## Minimum direct gaps, calculated for crystals of three elements

This table holds calculated minimum direct gaps for 16 crystals of three elements. The method was G0W0@PBE, and the program was VASP. Relaxation of the structures was done earlier, with PBEsol. Mean atomic mass needs no calculation and is derived from the formula.

```
crystal           mean atomic mass (u)  minimum direct gap (eV)
Si3GeO8 (Pmmm)                    23.7                    6.643
Si3PbC4 (Pmm2)                    42.4                    1.746
Cs2SeBr6 (Fm-3m)                  91.6                    3.419
YAlN2 (P3m1)                      36.0                    3.404
InB3N4 (P-43m)                    25.4                    4.558
MgSiO3 (R3c)                      20.1                    8.294
Ca2ZnN2 (I4/mmm)                  34.7                    1.972
In4AsP3 (Cm)                      78.4                    0.884
CsLiS (P6_3/mmc)                  57.3                    3.961
Zn4Te3Se (P-4m2)                  90.4                    1.987
TaCu3S4 (P-43m)                   62.5                    3.017
In4SeS3 (Pm)                      79.3                    2.039
MgBe3O4 (Pm)                      14.4                    8.213
CaBe2Sb2 (P-3m1)                  60.3                    1.923
Ca2RuH6 (Fm-3m)                   20.8                    3.862
BaInAs (P3m1)                    109.0                    1.236
```

Crystals with a higher mean atomic mass mostly have a smaller minimum direct gap. The tendency fails for Cs2SeBr6 and Si3PbC4: mean atomic mass 91.6 u against 42.4 u, minimum direct gap 3.419 eV against 1.746 eV. The crystal with the higher mean atomic mass, Cs2SeBr6, has the larger minimum direct gap. The minimum direct gap is largest for MgSiO3 and smallest for In4AsP3.